**Mean nearest-neighbour distance and density of crystals of space group P6/mmm**

Listed below are 12 crystals of space group P6/mmm with their mean nearest-neighbour distance and density, as calculated with revPBE in GPAW 26.7.0. Mean atomic masses were taken from the composition given by each formula and were not part of the calculated results.

| crystal | mean nearest-neighbour distance (Å) | density (g/cm³) | mean atomic mass (u) |
|---|---|---|---|
| LaPt5 | 2.80 | 15.98 | 186 |
| YPt5 | 2.77 | 15.80 | 177 |
| CaPt5 | 2.78 | 14.92 | 169 |
| LiPt5 | 2.74 | 14.98 | 164 |
| Sb | 3.12 | 6.84 | 122 |
| SnSb | 3.13 | 6.81 | 120 |
| Sn | 3.07 | 6.84 | 119 |
| ScP2 | 2.56 | 3.47 | 36 |
| VAl2 | 2.59 | 3.85 | 35 |
| VB2 | 1.93 | 5.03 | 24 |
| ScC2 | 1.90 | 4.48 | 23 |
| ScB2 | 2.06 | 3.62 | 22 |

No crystal in the table exceeded SnSb in mean nearest-neighbour distance, which came to 3.13 Å, and none fell below ScC2, at 1.90 Å. The table showed a tendency for crystals of higher mean atomic mass to have a larger mean nearest-neighbour distance. The tendency did not hold for YPt5 and SnSb. With a higher mean atomic mass (177 u against 120 u), YPt5 nevertheless had the smaller mean nearest-neighbour distance of the two (2.77 Å against 3.13 Å).